Scope: 9 crystals that contain oxygen. Quantities: formation energy, electronic permittivity and birefringence. Method: PBEsol, run in the unnamed plane-wave code. Mean atomic mass is derived from the formula, not from the calculations.

| crystal | structure | formation energy (eV/atom) | mean atomic mass (u) | electronic relative permittivity | birefringence, extraordinary less ordinary index |
|---|---|---|---|---|---|
| BeO | P4_2/mnm | −2.80 | 13 | 3.05 | −0.015 |
| LaVO4 | I4_1/amd | −3.09 | 42 | 4.25 | 0.231 |
| AlAgO2 | R-3m | −2.02 | 42 | 6.02 | −0.170 |
| Sr2HfSiO6 | Fm-3m | −3.21 | 48 | 4.28 | 0.000 |
| CaTiO3 | P4mm | −3.20 | 27 | 5.43 | −0.134 |
| LiLaO2 | P6_3/mmc | −2.75 | 44 | 3.61 | −0.277 |
| Ba2ZrSnO6 | Fm-3m | −2.87 | 58 | 4.68 | 0.000 |
| GaIn3O6 | R3 | −1.68 | 51 | 5.02 | −0.056 |
| GeO2 | P3_121 | −1.66 | 35 | 3.21 | 0.034 |

The birefringence does not follow the formation energy in any clear way here. BeO and LiLaO2 have nearly the same formation energy (−2.80 eV/atom and −2.75 eV/atom) but clearly different birefringences (-0.015 and -0.277).